**Results for point defects in crystals that contain zinc: outward shift of the neighbours and maximum shift of a host atom**

For this table we calculated the outward shift of the neighbours and maximum shift of a host atom of 19 point defects in crystals that contain zinc, using Stillinger-Weber as implemented in LAMMPS 22 Jul 2025.

| crystal | crystal structure | defect | mean outward shift of neighbours (Å) | max. shift of a host atom (Å) |
|---|---|---|---|---|
| ZnCdTeSe | R3m | Cd vacancy, cell of 27 atoms | 0.0 | 0.01 |
| ZnCdSe2 | Pmc2_1 | Se vacancy (site 2 of 2), cell of 31 atoms | 0.0 | 0.07 |
| ZnCd3S4 | P-42m | S vacancy, −0.5% biaxial strain in the (001) plane, cell of 31 atoms | 0.0 | 0.09 |
| Zn3CdSe2S2 | Cmm2 | Zn-on-Cd antisite, cell of 32 atoms | -0.1 | 0.11 |
| Zn4HgTe5 | R3m | Hg-on-Zn antisite (site 1 of 4), cell of 30 atoms | 0.1 | 0.12 |
| Zn4TeSe3 | P-43m | Se-on-Te antisite, cell of 32 atoms | -0.1 | 0.13 |
| Zn2TeSe | R3m | Te-on-Se antisite, cell of 28 atoms | 0.1 | 0.13 |
| Zn2CdHgS4 | P3m1 | Zn-on-Cd antisite, cell of 32 atoms | -0.1 | 0.14 |
| Zn3Cd3TeSe3S2 | P31m | Te-on-Cd antisite, cell of 36 atoms | 0.1 | 0.14 |
| Zn2SeS | P3m1 | Zn vacancy (next to 3 S and 1 Se), +1% biaxial strain in the (0001) plane, cell of 35 atoms | 0.1 | 0.15 |
| Zn3Hg2S5 | R3m | Hg-on-Zn antisite (site 3 of 3), cell of 30 atoms | 0.1 | 0.16 |
| Zn2HgSeS2 | P3m1 | Zn-on-Hg antisite (next to 1 S and 3 Se), cell of 36 atoms | -0.1 | 0.16 |
| ZnS | P6_3mc | Zn vacancy (site 3 of 3), cell of 35 atoms | -0.3 | 0.34 |
| Zn2CdS3 | P3m1 | Cd vacancy (site 1 of 2), cell of 35 atoms | -0.3 | 0.40 |
| ZnHg2Te3 | Cm | Zn vacancy (site 2 of 2), cell of 23 atoms | -0.4 | 0.49 |
| ZnCd3HgSe5 | Cm | Cd vacancy (site 2 of 4), cell of 39 atoms | -0.3 | 0.52 |
| Zn2Cd5Se6S | R3m | Cd vacancy (site 5 of 5), cell of 41 atoms | -0.5 | 0.54 |
| ZnHgSeS | R3m | Zn vacancy (next to 4 S), cell of 47 atoms | -0.2 | 0.94 |
| Zn2Hg2SeS3 | P3m1 | Zn vacancy (site 2 of 2), cell of 31 atoms | -0.2 | 0.96 |

There is a general trend in the table for the outward shift of the neighbours to be smaller where the maximum shift of a host atom is larger. The trend does not hold for the Hg-on-Zn antisite in Zn3Hg2S5 and the Zn-on-Cd antisite in Zn3CdSe2S2. The Hg-on-Zn antisite in Zn3Hg2S5 has a larger maximum shift of a host atom than the Zn-on-Cd antisite in Zn3CdSe2S2 (0.16 Å and 0.11 Å). Its outward shift of the neighbours of 0.1 Å is still larger than the -0.1 Å of the Zn-on-Cd antisite in Zn3CdSe2S2.